### Crystals that contain phosphorus and their calculated formation energy, bulk modulus and maximum zone-centre phonon frequency without LO shift

The formation energy, bulk modulus and maximum zone-centre phonon frequency without LO shift given here for 9 crystals that contain phosphorus were obtained by calculation, with PBEsol as the method and GPAW as the code.

| crystal | formation energy (eV/atom) | bulk modulus (GPa) | max. phonon at Γ, no LO shift (cm⁻¹) |
|---|---|---|---|
| Al3PN2 (I-4m2) | -0.92 | 147 | 646 |
| Bi4PClO4 (C2/m) | -0.97 | 62 | 484 |
| NbSiP (P4/nmm) | -0.78 | 184 | 477 |
| Al3AsP2 (Imm2) | -0.53 | 82 | 432 |
| Al2InAs2P (Cm) | -0.38 | 71 | 414 |
| Al4SbAs2P (I-42m) | -0.37 | 70 | 408 |
| ScAlP2 (P-4m2) | -0.68 | 75 | 385 |
| NaZnP (half-Heusler) | -0.23 | 56 | 299 |
| CaPb2SbP (P3m1) | -0.41 | 34 | 239 |

Among all entries, NaZnP shows the highest formation energy and Bi4PClO4 the lowest formation energy, with values of -0.23 eV/atom and -0.97 eV/atom respectively. Comparing the columns shows that a lower formation energy mostly accompanies a higher maximum zone-centre phonon frequency without LO shift, even if the pattern has exceptions. One exception is Al2InAs2P compared with ScAlP2. Although the maximum zone-centre phonon frequency without LO shift of Al2InAs2P is higher, at 414 cm⁻¹ against 385 cm⁻¹, its formation energy of -0.38 eV/atom is higher than the -0.68 eV/atom of ScAlP2. Likewise, Al4SbAs2P has a higher maximum zone-centre phonon frequency without LO shift than CaPb2SbP (408 cm⁻¹ against 239 cm⁻¹), and still the formation energy of Al4SbAs2P is higher, with -0.37 eV/atom compared with -0.41 eV/atom. The 3 crystals that contain arsenic have a mean formation energy of -0.43 eV/atom, while the remaining crystals average -0.67 eV/atom.